Computed maximum gap near the Fermi level and defect formation energy for point defects in crystals that contain calcium

Table 1 lists the maximum gap near the Fermi level and defect formation energy of 12 point defects in crystals that contain calcium, calculated at the r2SCAN level with VASP 6.6.1.

| crystal | crystal structure | defect | max. gap near the Fermi level (eV) | defect formation energy (eV) |
|---|---|---|---|---|
| Ca3As2P | P-62m | Ca vacancy (site 2 of 2), cell of 35 atoms | 0.236 | 4.330 |
| CaZnBiF | P4/nmm | Ca-on-Zn antisite, cell of 32 atoms | 0.580 | −0.784 |
| Ca2VO3 | C2/m | O vacancy (next to 3 Ca and 3 V), cell of 47 atoms | 1.441 | 6.427 |
| CaLa2S4 | I-42d | Ca vacancy, cell of 27 atoms | 1.825 | 5.893 |
| CaCN2 | R-3m | Ca interstitial, cell of 33 atoms | 1.837 | 2.243 |
| CaMo2PbO8 | I-4 | Ca-on-Mo antisite (site 2 of 2), cell of 24 atoms | 1.878 | 4.776 |
| Ca3PI3 | I4_132 | Cu interstitial, cell of 29 atoms | 1.969 | 2.337 |
| CaWO4 | I4_1/a | W vacancy, cell of 23 atoms | 2.623 | 13.580 |
| Na3CaYSe4 | P-43m | Ca-on-Na antisite, cell of 36 atoms | 3.051 | 0.330 |
| Ba3CaCl4F4 | I4mm | Ba vacancy (site 1 of 2), cell of 23 atoms | 3.112 | 10.206 |
| CaH2 | Pnma | He interstitial, cell of 25 atoms | 3.483 | 1.402 |
| CaF2 | fluorite | H interstitial, cell of 25 atoms | 3.963 | 2.501 |

Among the crystals listed, the largest maximum gap near the Fermi level is found for the H interstitial in CaF2, at 3.963 eV, while the Ca vacancy in Ca3As2P has the smallest, at 0.236 eV. In the present data, maximum gap near the Fermi level and defect formation energy vary largely independently of each other. Although their maximum gaps near the Fermi level are almost equal, 3.051 eV for the Ca-on-Na antisite in Na3CaYSe4 and 3.112 eV for the Ba vacancy in Ba3CaCl4F4, the defect formation energies differ markedly: 0.330 eV against 10.206 eV.